For 15 crystals that contain platinum, the formation energy, density and mean nearest-neighbour distance were calculated at the PET-OMat-S level using UPET 0.3.1. The results are collected in the following table.

<table>
<tr><th>crystal</th><th>structure</th><th>formation energy (eV/atom)</th><th>density (g/cm³)</th><th>mean nearest-neighbour distance (Å)</th></tr>
<tr><td>PtPb4</td><td>Ccce</td><td>−0.1320</td><td>11.7</td><td>2.9249</td></tr>
<tr><td>GaPt7</td><td>Fm-3m</td><td>−0.2164</td><td>19.2</td><td>2.7982</td></tr>
<tr><td>Lu3CoPt2Bi3</td><td>Imm2</td><td>−0.7773</td><td>12.5</td><td>2.7862</td></tr>
<tr><td>CuPtW2</td><td>Pmm2</td><td>0.0411</td><td>17.4</td><td>2.7085</td></tr>
<tr><td>NiPt</td><td>CsCl type</td><td>−0.0163</td><td>15.9</td><td>2.5837</td></tr>
<tr><td>Al2Cu2Pt</td><td>C2/m</td><td>−0.5105</td><td>9.2</td><td>2.5661</td></tr>
<tr><td>TiPt6Si2</td><td>P-6</td><td>−0.6482</td><td>15.5</td><td>2.5177</td></tr>
<tr><td>Pd3PtGe4</td><td>Pm</td><td>−0.4594</td><td>10.0</td><td>2.5136</td></tr>
<tr><td>Al8CoCuPtRh</td><td>Cmmm</td><td>−0.4377</td><td>5.3</td><td>2.4971</td></tr>
<tr><td>Pd3Pt5Se8</td><td>P1</td><td>−0.3150</td><td>9.8</td><td>2.4595</td></tr>
<tr><td>PtSe</td><td>P4_2/m</td><td>−0.2942</td><td>11.2</td><td>2.4592</td></tr>
<tr><td>PdPtIr2Si4</td><td>Pm</td><td>−0.6862</td><td>11.1</td><td>2.4237</td></tr>
<tr><td>Pt2SeS</td><td>P4_2</td><td>−0.3153</td><td>11.0</td><td>2.3915</td></tr>
<tr><td>Co4PtRuSi6</td><td>I-42m</td><td>−0.3146</td><td>7.2</td><td>2.3284</td></tr>
<tr><td>Al3Pt3BC</td><td>Amm2</td><td>0.1792</td><td>9.5</td><td>2.1615</td></tr>
</table>

The mean nearest-neighbour distance and the density tend to rise together: where the mean nearest-neighbour distance is larger, the density is usually higher too. An exception: Al2Cu2Pt has a larger mean nearest-neighbour distance than PtSe (2.5661 Å and 2.4592 Å), but the density of Al2Cu2Pt, 9.2 g/cm³, is lower than that of PtSe, 11.2 g/cm³.

The tendency fails for Al8CoCuPtRh and Pt2SeS too. Although the mean nearest-neighbour distance of Al8CoCuPtRh, 2.4971 Å, is larger than that of Pt2SeS, 2.3915 Å, the density of Al8CoCuPtRh, 5.3 g/cm³, is lower than that of Pt2SeS, 11.0 g/cm³. Reading down the density column, the highest value is that of GaPt7, 19.2 g/cm³, and the lowest value is that of Al8CoCuPtRh, 5.3 g/cm³. Compare TiPt6Si2 and Al8CoCuPtRh. Their mean nearest-neighbour distances are close (2.5177 Å and 2.4971 Å), while their densities are not (15.5 g/cm³ and 5.3 g/cm³).